**Crystals of space group P-3m1: Fermi velocity and density of states near the Fermi level**

The table lists the Fermi velocity and density of states near the Fermi level of 11 crystals of space group P-3m1, calculated with PBE in Quantum ESPRESSO 7.5. The geometries used here come from relaxations with PBEsol. The mean atomic mass column is obtained from the formula, not from the calculations.

| crystal | mean Fermi velocity (×10⁵ m/s) | DOS within 0.2 eV of the Fermi level (states/eV per atom) | mean atomic mass (u) |
|---|---|---|---|
| AlWN2 | 7.300 | 0.2 | 59.71 |
| ZrAlN2 | 7.013 | 0.2 | 36.55 |
| IrMo | 4.854 | 0.8 | 144.09 |
| ZrMoN2 | 3.577 | 0.3 | 53.80 |
| In2Ni | 6.243 | 0.6 | 96.11 |
| Al2Ni | 6.340 | 0.4 | 37.55 |
| CoCuSn2 | 5.562 | 0.6 | 89.97 |
| MnNiTe2 | 4.471 | 0.6 | 92.21 |
| FeCo2 | 3.062 | 1.0 | 57.90 |
| WMoN2 | 7.365 | 0.4 | 76.95 |
| Co2W | 2.831 | 1.3 | 100.57 |

On the whole, the Fermi velocity is lower where the density of states near the Fermi level is higher. In2Ni and ZrMoN2 go against this: In2Ni has the higher density of states near the Fermi level (0.6 states/eV per atom against 0.3 states/eV per atom), yet its Fermi velocity is higher (6.243 ×10⁵ m/s against 3.577 ×10⁵ m/s).

For the 3 crystals that contain aluminium, the mean Fermi velocity is 6.884 ×10⁵ m/s. The remaining crystals give 4.746 ×10⁵ m/s. WMoN2 has the highest Fermi velocity in the table (7.365 ×10⁵ m/s) and Co2W the lowest (2.831 ×10⁵ m/s).